For 10 crystals that contain platinum, the density and mean nearest-neighbour distance were calculated with GFN1-xTB, using tblite. The results are given in the table below. The mean atomic mass follows from the chemical formula alone and is not a result of the calculations.

| crystal | structure | density (g/cm³) | mean nearest-neighbour distance (Å) | mean atomic mass (u) |
|---|---|---|---|---|
| PtRu11 | Pmm2 | 12.55 | 2.66 | 108.90 |
| Pt2Se3S | C2/m | 9.75 | 2.39 | 109.86 |
| PtRu7 | Fmm2 | 12.91 | 2.69 | 112.82 |
| Pt3TeSe4S | Cm | 9.98 | 2.40 | 117.86 |
| Pt4SeS3 | Pm-3m | 11.39 | 2.59 | 119.43 |
| Pt2SeS | P4_2 | 11.09 | 2.40 | 125.30 |
| Pt2SeS | P4/mmm | 11.66 | 2.61 | 125.30 |
| PtSe | P4_2/m | 11.48 | 2.45 | 137.03 |
| LiPt7 | Fm-3m | 18.21 | 2.81 | 171.56 |
| LiPt8 | I4/mmm | 18.54 | 2.71 | 174.18 |

In most cases, the crystals with a larger mean nearest-neighbour distance are also those with a higher density. One exception concerns Pt4SeS3 and PtSe. The mean nearest-neighbour distance is larger for Pt4SeS3 (2.59 Å) than for PtSe (2.45 Å), while the density of Pt4SeS3, at 11.39 g/cm³, is lower than that of PtSe, at 11.48 g/cm³.